Each row holds one of 11 crystals of space group Fm-3m. The columns give maximum zone-centre phonon frequency without LO shift, elastic constant C44, minimum direct gap and elastic constant C11. The values come from calculations with PBEsol in the unnamed plane-wave code.

<table>
<tr><th>crystal</th><th>max. phonon at Γ, no LO shift (cm⁻¹)</th><th>C44 (GPa)</th><th>minimum direct gap (eV)</th><th>C11 (GPa)</th></tr>
<tr><td>Cs2LiLaF6</td><td>440.3</td><td>19.56</td><td>6.80</td><td>41.63</td></tr>
<tr><td>Cs2SnF6</td><td>539.7</td><td>5.55</td><td>5.78</td><td>21.84</td></tr>
<tr><td>Ba2TaGaO6</td><td>786.7</td><td>112.88</td><td>3.99</td><td>257.54</td></tr>
<tr><td>SrCaHf2O6</td><td>883.0</td><td>74.93</td><td>3.68</td><td>371.52</td></tr>
<tr><td>Ca2TaAlO6</td><td>910.3</td><td>103.51</td><td>3.59</td><td>346.87</td></tr>
<tr><td>Na6CdBr8</td><td>198.4</td><td>8.30</td><td>3.34</td><td>36.61</td></tr>
<tr><td>TaAlPb2O6</td><td>822.7</td><td>110.43</td><td>2.62</td><td>295.21</td></tr>
<tr><td>HfTiPb2O6</td><td>826.2</td><td>44.18</td><td>2.46</td><td>328.57</td></tr>
<tr><td>Cs2HfI6</td><td>151.4</td><td>7.83</td><td>2.05</td><td>16.38</td></tr>
<tr><td>BaCaTi2O6</td><td>810.9</td><td>114.39</td><td>1.85</td><td>339.32</td></tr>
<tr><td>Li3Bi</td><td>320.2</td><td>43.40</td><td>1.09</td><td>41.44</td></tr>
</table>

In this table the minimum direct gap and the elastic constant C44 show no clear relation.